Here are 9 point defects in crystals that contain titanium. We calculated their defect formation energy and density of states near the Fermi level with PBEsol, using the unnamed code.

| crystal | crystal structure | defect | defect formation energy (eV) | DOS within 0.4 eV of the Fermi level (states/eV per atom) |
|---|---|---|---|---|
| ZrTiNbN3 | Imm2 | Zr-on-Nb antisite, cell of 30 atoms | -1.316 | 0.391 |
| TiNb2MoSi8 | C222 | Si vacancy (next to 1 Mo, 2 Nb, 9 Si and 2 Ti), cell of 23 atoms | 2.026 | 0.380 |
| TiSi | Pnma | B interstitial, cell of 33 atoms | 1.309 | 0.421 |
| Ti2PdIrSi4 | Pm | Ti-on-Ir antisite, cell of 32 atoms | -0.164 | 0.497 |
| Hf2TiC3 | I4/mmm | C interstitial, cell of 31 atoms | 2.678 | 0.189 |
| ZrTi3Si8 | Amm2 | Zr-on-Ti antisite (site 1 of 2), cell of 36 atoms | -0.011 | 0.281 |
| Ti2NiPtSi2 | Pmn2_1 | Si vacancy (next to 3 Ni, 1 Pt and 5 Ti), cell of 23 atoms | 3.942 | 0.665 |
| TiVGe4 | F222 | Ti-on-V antisite, cell of 36 atoms | -0.927 | 0.428 |
| HfTiSi4 | C2/m | O interstitial, cell of 37 atoms | -1.046 | 0.294 |

For the density of states near the Fermi level, the two ends are the Si vacancy in Ti2NiPtSi2 at 0.665 states/eV per atom and the C interstitial in Hf2TiC3 at 0.189 states/eV per atom. The defect formation energy doesn't tell you much about the density of states near the Fermi level here. They aren't related in any clear way. All defects here carry no charge. The energies assume atoms are exchanged with the pure elements.